This table covers 8 crystals that contain germanium. Its columns give the density of states near the Fermi level and Fermi velocity. The numbers come from WC calculations run in Elk. The structures used here were not relaxed with the same method. They were relaxed beforehand with PBEsol. The column with the mean atomic mass needs no calculation. You can get it from the formula alone.

```
crystal    structure  mean atomic mass (u)  DOS within 0.2 eV of the Fermi level (states/eV per atom)  mean Fermi velocity (×10⁵ m/s)
Ti2SiGe         P2/m                    49                                                      0.558                           3.476
TaGe     zinc blende                   127                                                      0.811                           3.888
TiTaGe2       P4/mmm                    94                                                      0.699                           3.937
TiTaGe2         R-3m                    94                                                      0.593                           4.067
TaNbGe          P3m1                   115                                                      0.519                           4.301
GeSn2Pb         Pmm2                   129                                                      0.151                           6.110
Li3Ge          Fm-3m                    23                                                      0.325                           7.619
GeSn       NiAs type                    96                                                      0.512                           9.823
```

The density of states near the Fermi level and the Fermi velocity tend to move in opposite directions. Where the density of states near the Fermi level is higher, the Fermi velocity is usually lower. A few crystals may not follow this. Not every crystal follows this trend. Compare TiTaGe2 (P4/mmm) with Ti2SiGe. TiTaGe2 (P4/mmm) has the higher density of states near the Fermi level of the two, 0.699 states/eV per atom against 0.558 states/eV per atom. Yet its Fermi velocity is higher, 3.937 ×10⁵ m/s against 3.476 ×10⁵ m/s. Let us start with the Fermi velocity. GeSn has the highest Fermi velocity in the table, at 9.823 ×10⁵ m/s. Ti2SiGe has the lowest, at 3.476 ×10⁵ m/s.